### Formation energy, density and mean nearest-neighbour distance for a set of crystals that contain aluminium

For 10 crystals that contain aluminium, the formation energy, density and mean nearest-neighbour distance given here were calculated with SevenNet-0, using SevenNet 0.13.0. Unlike the other columns, the mean atomic mass is obtained from the formula alone and not from the calculations.

```
crystal            formation energy (eV/atom)  density (g/cm³)  mean atomic mass (u)  mean nearest-neighbour distance (Å)
AlSn (CsCl type)                       0.1500             5.31                    73                                 3.09
Nb3Al (Pm-3n)                         −0.1998             7.18                    76                                 2.68
Al4CuIr (I422)                        −0.5162             6.56                    61                                 2.58
Al5Ni4Cu (C2/m)                       −0.5683             5.43                    43                                 2.41
AlAu2PbO4 (P-6m2)                     −1.1034            10.11                    87                                 2.08
AlBiO4 (P-42_1m)                      −1.5919             6.98                    50                                 1.97
Al2SeO2 (I4/mmm)                      −1.9343             4.41                    33                                 2.12
ScAlAg2O4 (P-3m1)                     −2.0979             5.70                    44                                 2.06
LiAlSiGeO6 (C2)                       −2.4654             3.63                    23                                 1.74
RbAlO2 (Pna2_1)                       −2.5708             3.71                    36                                 2.07
```

The largest mean nearest-neighbour distance in the table belongs to AlSn (3.09 Å), the smallest to LiAlSiGeO6 (1.74 Å). A tendency can be seen for the mean nearest-neighbour distance to be larger in those crystals whose formation energy is higher. The tendency does not hold for AlBiO4 and RbAlO2. With a formation energy of −1.5919 eV/atom, AlBiO4 exceeds RbAlO2 (−2.5708 eV/atom) in this respect, but its mean nearest-neighbour distance of 1.97 Å is smaller than that of RbAlO2, which is 2.07 Å.